### Crystals of space group P4/mmm: density and net spin moment per atom

Calculations with PBEsol in VASP give the density and net spin moment per atom of the 14 crystals of space group P4/mmm shown in the table. The mean atomic mass is not a result of the calculations. It follows directly from the chemical formula.

\begin{tabular}{lrrr}
\hline
crystal & mean atomic mass (u) & density (g/cm³) & net moment per atom (μB) \\
\hline
Fe2PtOs & 124.2 & 16.12 & 0.0 \\
Ba2TiVO6 & 46.9 & 6.39 & 0.1 \\
Ta4CoRu & 147.3 & 13.67 & 0.1 \\
Ba2VSbO6 & 54.3 & 6.74 & 0.1 \\
VZn2Ge & 63.6 & 7.68 & 0.2 \\
Sr2RuPbO6 & 58.0 & 6.97 & 0.2 \\
TiCu2Pd & 70.3 & 8.71 & 0.3 \\
TaFePb2O6 & 74.7 & 9.90 & 0.4 \\
EuNb2O6 & 48.2 & 5.92 & 0.7 \\
CdCoO2 & 50.8 & 7.44 & 0.8 \\
LaMnAg2 & 102.4 & 8.39 & 1.0 \\
MnFeNi2 & 57.0 & 8.85 & 1.3 \\
Fe2CoRu & 67.9 & 9.64 & 1.8 \\
Fe4Co3Rh & 62.9 & 9.07 & 2.2 \\
\hline
\end{tabular}

The mean atomic mass and the density tend to rise together: where the mean atomic mass is higher, the density is usually higher too. The trend does not hold for every pair. VZn2Ge has the higher mean atomic mass (63.6 u against 57.0 u), yet its density is lower than that of MnFeNi2 (7.68 g/cm³ against 8.85 g/cm³). The volume per atom of VZn2Ge is 13.76 Å³, that of MnFeNi2 is 10.71 Å³. This difference outweighs the heavier atoms of VZn2Ge, and so VZn2Ge is less dense than MnFeNi2. Averaged over the 6 crystals that contain oxygen, the density is 7.23 g/cm³, compared with 10.27 g/cm³ for the remaining crystals.